The following effective electron mass, band gap and volume per atom of 9 crystals that contain carbon come from calculations I ran in CP2K 2026.2 with LDA. Unlike the other columns, the mean atomic mass is fixed by the formula.

| crystal | structure | electron mass (mₑ) | band gap (eV) | volume per atom (Å³) | mean atomic mass (u) |
|---|---|---|---|---|---|
| SnC7 | P-43m | 0.46 | 1.7 | 7.710 | 25.3 |
| Si5PbC6 | Cm | 0.29 | 1.0 | 11.046 | 35.0 |
| CaMgSiCO6 | R3 | 0.75 | 4.3 | 11.137 | 20.0 |
| Si4PbC5 | I-4 | 0.31 | 1.8 | 11.162 | 38.0 |
| SiGeCO6 | P2 | 0.76 | 4.9 | 11.804 | 23.2 |
| CdCN2 | R-3m | 0.68 | 2.2 | 12.715 | 38.1 |
| Ca3MgC4N8 | R-3m | 0.59 | 3.4 | 12.980 | 19.0 |
| KCdCO3F | P-6m2 | 0.40 | 1.8 | 13.399 | 32.9 |
| GeSiC2 | P-6m2 | 0.40 | 1.4 | 14.429 | 31.2 |

I find the largest value of effective electron mass for SiGeCO6, 0.76 mₑ, and the smallest for Si5PbC6, 0.29 mₑ. As a rule, a larger band gap goes with a larger effective electron mass in this table, with some exceptions. Si4PbC5 goes against this. Its band gap is larger than that of SnC7 (1.8 eV against 1.7 eV), yet its effective electron mass is smaller (0.31 mₑ against 0.46 mₑ).

The densities are likely slightly too high, since LDA usually gives volumes slightly smaller than measured.